The table below lists the mean nearest-neighbour distance, bulk modulus, transverse speed of sound and longitudinal speed of sound of 9 crystals of space group I-4m2 that contain oxygen. All values were calculated with PET-OMat-S in UPET.

```
crystal	mean nearest-neighbour distance (Å)	bulk modulus (GPa)	transverse speed of sound (km/s)	longitudinal speed of sound (km/s)
CdCo4O5	2.023	116.8	2.2	5.3
TaFeO4	1.997	166.7	2.7	6.0
CdNi4HgO8	1.992	121.4	2.4	5.0
Li2NiCuO4	1.959	120.9	4.0	6.8
Li2CoCuO4	1.948	114.2	3.9	6.6
MgCdNi4O8	1.944	129.3	3.0	6.0
Lu2VAsO8	1.816	136.6	3.0	5.8
Si2BiSbO8	1.760	137.6	3.2	6.1
TaSi2BiO8	1.749	187.6	3.3	6.5
```

There is a tendency here: a higher longitudinal speed of sound usually goes along with a higher transverse speed of sound. The trend is not followed by TaFeO4 and Lu2VAsO8. The longitudinal speed of sound of TaFeO4 is higher (6.0 km/s, against 5.8 km/s for Lu2VAsO8), while the transverse speed of sound of TaFeO4, at 2.7 km/s, is lower than the 3.0 km/s of Lu2VAsO8.